Comparing films with (001) faces that contain palladium by mean nearest-neighbour distance and work function

Here the calculated mean nearest-neighbour distance and work function are shown for 17 films with (001) faces that contain palladium. The values come from PBE calculations carried out in VASP 6.6.1.

| crystal | crystal structure | film | mean nearest-neighbour distance (Å) | work function (eV) |
|---|---|---|---|---|
| Ni4PdSi5(001) | – | 11 Å, Pd at the surface | 2.3616 | 4.7 |
| CoPdSi2(001) | P2_1 | 14.0 Å | 2.3493 | 4.8 |
| Pd5Pt2(001) | – | 14 Å, Pt at the surface | 2.7694 | 5.7 |
| Cu2Pd5(001) | – | 14 Å, Cu at the surface | 2.6797 | 4.5 |
| Ni3Pd2(001) | C2/m | 5.5 Å | 2.4438 | 4.7 |
| Co2Ni2PdPt(001) | – | 13 Å, Pd at the surface | 2.5183 | 4.7 |
| PdPtSi2(001) | P2_1/m | 12.1 Å | 2.4405 | 4.7 |
| AlPd(001) | – | 7 Å, Al at the surface | 2.5607 | 4.4 |
| NiPd(001) | Pmmn | 16.2 Å | 2.5399 | 4.6 |
| Al2Pd3Ge(001) | – | 7 Å, Ge at the surface | 2.5665 | 4.4 |
| Pd2Pt(001) | I4/mmm | 17.8 Å | 2.7781 | 5.0 |
| HfPdSi(001) | Pnma | 11.4 Å | 2.5747 | 3.9 |
| Co2PdIrSi4(001) | – | 9 Å, Pd at the surface | 2.3691 | 4.6 |
| Au2Pd3(001) | – | 10 Å, Au at the surface | 2.7856 | 5.3 |
| PdAs2(001) | Pa-3 | 9.1 Å | 2.4737 | 4.9 |
| PdSbTe(001) | P2_13 | 13.3 Å | 2.7009 | 4.6 |
| Pd(001) | fcc | 9.7 Å | 2.7690 | 5.1 |

The two ends of the mean nearest-neighbour distance column are Au2Pd3(001), whose value of 2.7856 Å is the largest, and CoPdSi2(001), whose value of 2.3493 Å is the smallest. There is no clear connection here between the mean nearest-neighbour distance and the work function.